### Table of volume per atom, maximum zone-centre phonon frequency without LO shift and minimum optical phonon frequency for crystals of space group I4/mmm that contain hydrogen

The table lists the volume per atom, maximum zone-centre phonon frequency without LO shift and minimum optical phonon frequency of 6 crystals of space group I4/mmm that contain hydrogen, calculated with PBEsol in Quantum ESPRESSO 7.5.

| crystal | volume per atom (Å³) | max. phonon at Γ, no LO shift (cm⁻¹) | min. optical phonon at Γ (cm⁻¹) |
|---|---|---|---|
| K2PtH4 | 17.6 | 2057.5 | 95 |
| K2CdH4 | 15.9 | 1127.8 | 107 |
| K2MgH4 | 15.1 | 1206.6 | 112 |
| ZrH2 | 8.9 | 1306.2 | 1069 |
| HfH2 | 8.5 | 1388.2 | 1087 |
| TiH2 | 7.0 | 1370.7 | 1145 |

Of all entries, K2PtH4 has the largest volume per atom, at 17.6 Å³, and TiH2 the smallest, at 7.0 Å³. Minimum optical phonon frequency and volume per atom rank the crystals in exactly opposite orders.

Going down the group gives no monotonic change in volume per atom: TiH2 7.0 Å³, ZrH2 8.9 Å³, HfH2 8.5 Å³. The 3 crystals that contain potassium have a mean volume per atom of 16.2 Å³, the others one of 8.1 Å³.